# Calculated Debye temperature and elastic constant C12 of crystals that contain arsenic

We ran PBEsol calculations in the unnamed plane-wave code for 11 crystals that contain arsenic and report their Debye temperature and elastic constant C12 in the following table.

| crystal | elastic Debye temperature (K) | C12 (GPa) |
|---|---|---|
| GaIn2As2P (I-4m2) | 281 | 27.6 |
| In7Sb6As (R3m) | 198 | 30.5 |
| Ga7Sb6As (R3m) | 262 | 32.8 |
| Al7Sb6As (R3m) | 291 | 35.3 |
| MgSn2As2 (R-3m) | 259 | 39.0 |
| AlGa3Cd4As4S4 (R3m) | 283 | 43.2 |
| Al4CdAs4Se (R3m) | 325 | 44.0 |
| ZnAl4As4Se (R3m) | 356 | 45.5 |
| KAsO2 (R-3m) | 469 | 62.7 |
| ThAs2 (P4/nmm) | 261 | 84.0 |
| SrRhAs (P6_3/mmc) | 258 | 110.1 |

In this table, the Debye temperature and the elastic constant C12 show no clear relation.

Whether all of these crystals can be made is not something these calculations answer. Some of them exist only on paper.